This table holds minimum direct gaps for 12 crystals that contain selenium. The values come from G0W0@PBE calculations run in VASP 6.6.1. Before these calculations, the structures were relaxed with PBE+D3(BJ). The mean atomic mass needs no calculation, since the formula already fixes it.

| crystal | structure | minimum direct gap (eV) | mean atomic mass (u) |
|---|---|---|---|
| HgPbTeSe | P6_3mc | 0.9 | 153.6 |
| Ga2TeSe | P-3m1 | 1.1 | 86.5 |
| RuSe2 | Pnnm | 1.1 | 86.3 |
| In2SeS | P6_3mc | 1.2 | 85.2 |
| Sn2Se3S | P3m1 | 1.4 | 84.4 |
| Sn3Se4S2 | C2/m | 1.4 | 81.8 |
| WSeS | Pm | 1.6 | 98.3 |
| W2Mo2Se3S5 | Cm | 1.7 | 79.7 |
| SnSe2 | Ibam | 2.3 | 92.2 |
| ZnBeTeSe | Pmm2 | 2.3 | 70.2 |
| Ga2SeS | P2_1/m | 2.3 | 62.6 |
| Al4SeS3 | P3m1 | 3.3 | 35.4 |

The minimum direct gap ranges from 0.9 eV for HgPbTeSe up to 3.3 eV for Al4SeS3. In most pairs, the crystal with the higher mean atomic mass has the smaller minimum direct gap. An exception appears with SnSe2 (mean atomic mass 92.2 u, minimum direct gap 2.3 eV) and Sn3Se4S2 (mean atomic mass 81.8 u, minimum direct gap 1.4 eV): the crystal with the higher mean atomic mass, SnSe2, has the larger minimum direct gap.